Each row of the table below is one of 17 films with (100) faces that contain tin. The columns give the work function and density of states near the Fermi level, which we calculated with r2SCAN in VASP 6.6.1. The structures used here came from an earlier relaxation with PBEsol.

| crystal | crystal structure | film | work function (eV) | DOS within 0.2 eV of the Fermi level (states/eV per atom) |
|---|---|---|---|---|
| VRh2Sn(100) | I4/mmm | 6.0 Å | 4.394 | 0.853 |
| Ti3AlGaSn(100) | – | 8 Å, Sn at the surface | 4.150 | 0.816 |
| Rh2IrSn(100) | I4/mmm | 7.9 Å | 4.883 | 0.815 |
| CaMnSn(100) | P4/nmm | 8.9 Å | 3.326 | 0.690 |
| Sc2Ni2Sn(100) | P4/mbm | 7.0 Å | 3.443 | 0.635 |
| Ni2CuSn(100) | Ama2 | 6.4 Å | 4.711 | 0.609 |
| NiAg2Sn(100) | Pmn2_1 | 6.8 Å | 4.589 | 0.543 |
| In6Sn(100) | C2/m | 11.2 Å | 4.023 | 0.534 |
| CuAgSn(100) | I4/mmm | 4.1 Å | 4.388 | 0.482 |
| In3Hg2Sn5Bi5(100) | – | 9 Å, Hg at the surface | 4.103 | 0.430 |
| Al3Sn(100) | I4/mmm | 4.3 Å | 4.533 | 0.414 |
| Cu3Sn(100) | Pmmn | 6.4 Å | 4.656 | 0.361 |
| SrSnP(100) | – | 9 Å, Sn at the surface | 3.336 | 0.328 |
| Ag3Sn(100) | Pmmn | 7.2 Å | 4.461 | 0.283 |
| CuAg2Sn(100) | Pmn2_1 | 9.2 Å | 4.546 | 0.239 |
| Si4Ge2SnC3(100) | I-4m2 | 6.9 Å | 4.595 | 0.209 |
| Na2AlSi2Sn(100) | – | 8 Å, Sn at the surface | 3.803 | 0.148 |

Sorting the crystals by work function did not put the density of states near the Fermi level in any clear order. Looking down the density of states near the Fermi level column, we found the largest value for VRh2Sn(100) (0.853 states/eV per atom) and the smallest for Na2AlSi2Sn(100) (0.148 states/eV per atom). A close look at VRh2Sn(100) and CuAgSn(100) was useful. Their work function was almost equal, 4.394 eV and 4.388 eV, yet the density of states near the Fermi level was 0.853 states/eV per atom for VRh2Sn(100) and 0.482 states/eV per atom for CuAgSn(100).